## Bulk modulus and formation energy of crystals that contain nickel

The table below lists the bulk modulus and formation energy of 16 crystals that contain nickel, which I calculated with PET-OMat-S in UPET.

```
crystal        structure  bulk modulus (GPa)  formation energy (eV/atom)
Fe7NiB4             Cmm2               231.1                       -0.29
CrNi5               Cmmm               191.0                       -0.01
Co2Ni5Pt          P4/mmm               185.4                       -0.02
Fe4Co2NiPt          Amm2               180.9                       -0.04
Mn2FeNi12Pd         Pmmm               179.0                       -0.07
Ni3PdPt2SiGe2         Pm               171.9                       -0.44
MnCo2Ni4Pt          Pmm2               170.1                       -0.05
Al2CoNi             Cmmm               163.1                       -0.62
Al3NiRu             I4mm               157.8                       -0.62
Ni2AsP              C2/m               145.2                       -0.36
NiCu2PtSi4            Pm               133.2                       -0.22
Ni2CuAg3Sn2         Amm2               100.6                        0.06
Al14NiPt            Cmmm                95.9                       -0.17
CoNi2Sn6            Immm                80.1                       -0.15
NiAg2Sn             P3m1                79.9                        0.14
Al2NiAgSn2         P-6m2                64.7                        0.08
```

Plotting the formation energy against the bulk modulus for these crystals gave no clear pattern.